Listed below are 8 crystals of space group Pmm2 that contain antimony with their density, band gap and transverse speed of sound. All values were calculated with PBEsol in VASP.

```
crystal,density (g/cm³),band gap (eV),transverse speed of sound (km/s)
In4BiSbP2,5.809,0.000,1.9
AlGa3BiSb3,5.705,0.000,2.1
In4SbAs3,5.617,0.000,2.1
In4SbP2N,5.615,0.000,2.2
Ga4SbAs3,5.390,0.000,2.7
Al2GaInSb2As2,4.837,0.173,2.5
Al4BiSb3,4.726,0.897,2.4
Al4SbAs3,3.865,0.729,3.1
```

The transverse speed of sound ranges from 1.9 km/s for In4BiSbP2 to 3.1 km/s for Al4SbAs3. A tendency can be seen for the transverse speed of sound to be lower where the density is higher.

This does not hold for Ga4SbAs3 and Al4BiSb3. The density of Ga4SbAs3 is higher (5.390 g/cm³ against 4.726 g/cm³), but its transverse speed of sound is higher, at 2.7 km/s against 2.4 km/s. Averaged over the 4 crystals that contain arsenic, the transverse speed of sound comes to 2.6 km/s. The other crystals give a mean of 2.1 km/s.